All electron affinity, ionisation energy and minimum direct gap values for the 8 films with (11-20) faces below were calculated in the unnamed plane-wave code at the r2SCAN level. Each structure entered these calculations after a prior relaxation with LDA.

| crystal | crystal structure | film | electron affinity (eV) | ionisation energy (eV) | minimum direct gap (eV) |
|---|---|---|---|---|---|
| MgSiO3(11-20) | R-3 | 7.1 Å | 2.60 | 6.938 | 4.345 |
| MgSnTeS(11-20) | R3m | 6.1 Å | 3.29 | 4.999 | 1.981 |
| In4As3N(11-20) | R3m | 4.1 Å | 3.63 | 5.496 | 1.890 |
| Hg2AsI(11-20) | R3m | 6.7 Å | 3.70 | 5.577 | 1.872 |
| Al2InBSb4(11-20) | R3m | 4.2 Å | 3.74 | 5.236 | 1.528 |
| Ga5AsP2N2(11-20) | R3m | 5.4 Å | 4.36 | 5.384 | 1.082 |
| MgSnN2(11-20) | R3m | 5.1 Å | 4.69 | 5.040 | 0.479 |
| Zr2SN2(11-20) | P6_3/mmc | 5.4 Å | 4.71 | 6.441 | 1.864 |

The minimum direct gap is largest for MgSiO3(11-20), at 4.345 eV, and smallest for MgSnN2(11-20), at 0.479 eV. In general, a larger electron affinity goes along with a smaller minimum direct gap in this set.

The tendency does not hold for every pair. Zr2SN2(11-20) has the larger electron affinity (4.71 eV against 4.36 eV for Ga5AsP2N2(11-20)), yet its minimum direct gap of 1.864 eV is larger than that of Ga5AsP2N2(11-20), at 1.082 eV. The 4 crystals that contain nitrogen have a mean minimum direct gap of 1.329 eV, while the remaining ones average 2.431 eV.